### How gallium-doped crystals compare: change in volume per atom, substitution energy and distance to the site's neighbours

We calculated the change in volume per atom, substitution energy and distance to the site's neighbours of 11 gallium-doped crystals. The method was r2SCAN, and the program was VASP 6.6.1. The results fill the table below.

```
crystal     crystal structure                      defect  change in volume (%)  substitution energy (eV)  mean distance to neighbours (Å)
Mg2InAgTe4              I-42m  Ga-doped, cell of 32 atoms                  -1.3                     0.215                             2.65
Pb3O4                    Pbam  Ga-doped, cell of 28 atoms                   2.4                    -0.149                             2.32
MgCuO2                 P2_1/m  Ga-doped, cell of 32 atoms                   0.6                    -2.824                             1.94
Si3N4                  P6_3/m  Ga-doped, cell of 28 atoms                   2.3                     3.760                             1.87
ZrTiPt2Si2             Pmn2_1  Ga-doped, cell of 24 atoms                   0.7                     0.739                             2.66
Ge5C                    I-4m2  Ga-doped, cell of 30 atoms                   3.6                    -2.973                             2.52
PdIrGe                 P4/nmm  Ga-doped, cell of 24 atoms                   0.0                     0.194                             2.50
TiAlRu2               Heusler  Ga-doped, cell of 32 atoms                   0.0                     0.588                             2.63
CaSi2                    R-3m  Ga-doped, cell of 24 atoms                   0.9                    -0.305                             2.41
Al2O3                     R3m  Ga-doped, cell of 35 atoms                   1.2                     3.535                             1.88
Si4Ge3Sn                   Cm  Ga-doped, cell of 32 atoms                  -1.5                    -0.183                             2.42
```

The substitution energy ranges from -2.973 eV for Ga-doped Ge5C up to 3.760 eV for Ga-doped Si3N4. There is no obvious pattern between the distance to the site's neighbours and the substitution energy in these data. Ga-doped Ge5C and Ga-doped PdIrGe have nearly the same distance to the site's neighbours, 2.52 Å and 2.50 Å. Their substitution energy differs clearly, though: -2.973 eV against 0.194 eV.

These are neutral defects. The energies count atoms as coming from, or going to, the pure elements.